What follows is a table of 8 crystals that contain carbon, each given with its band gap, volume per atom, density and maximum zone-centre phonon frequency without LO shift. None of these figures was measured: they come from calculations with rSCAN, carried out in VASP.

```json
[
  {"crystal": "Ca3TeC (Pm-3m)", "band gap (eV)": 0.000, "volume per atom (Å³)": 25.2, "density (g/cm³)": 3.43, "max. phonon at Γ, no LO shift (cm⁻¹)": 344.8},
  {"crystal": "TiC (zinc blende)", "band gap (eV)": 0.683, "volume per atom (Å³)": 13.1, "density (g/cm³)": 3.80, "max. phonon at Γ, no LO shift (cm⁻¹)": 569.0},
  {"crystal": "HfSiC2 (P3m1)", "band gap (eV)": 1.525, "volume per atom (Å³)": 13.0, "density (g/cm³)": 7.34, "max. phonon at Γ, no LO shift (cm⁻¹)": 800.2},
  {"crystal": "MgC2 (I4/mmm)", "band gap (eV)": 1.953, "volume per atom (Å³)": 12.1, "density (g/cm³)": 2.21, "max. phonon at Γ, no LO shift (cm⁻¹)": 1950.5},
  {"crystal": "BaC2 (I4/mmm)", "band gap (eV)": 1.905, "volume per atom (Å³)": 23.3, "density (g/cm³)": 3.84, "max. phonon at Γ, no LO shift (cm⁻¹)": 1902.6},
  {"crystal": "SrC2 (I4/mmm)", "band gap (eV)": 1.970, "volume per atom (Å³)": 19.0, "density (g/cm³)": 3.25, "max. phonon at Γ, no LO shift (cm⁻¹)": 1915.7},
  {"crystal": "Ca3CS (Pm-3m)", "band gap (eV)": 0.000, "volume per atom (Å³)": 23.4, "density (g/cm³)": 2.33, "max. phonon at Γ, no LO shift (cm⁻¹)": 401.8},
  {"crystal": "Ca3SeC (Pm-3m)", "band gap (eV)": 0.000, "volume per atom (Å³)": 24.0, "density (g/cm³)": 2.92, "max. phonon at Γ, no LO shift (cm⁻¹)": 378.6}
]
```

Broadly speaking, band gap and maximum zone-centre phonon frequency without LO shift increase together in this table. The trend fails for SrC2 against MgC2: SrC2 leads in band gap (1.970 eV against 1.953 eV), but its maximum zone-centre phonon frequency without LO shift is lower (1915.7 cm⁻¹ against 1950.5 cm⁻¹).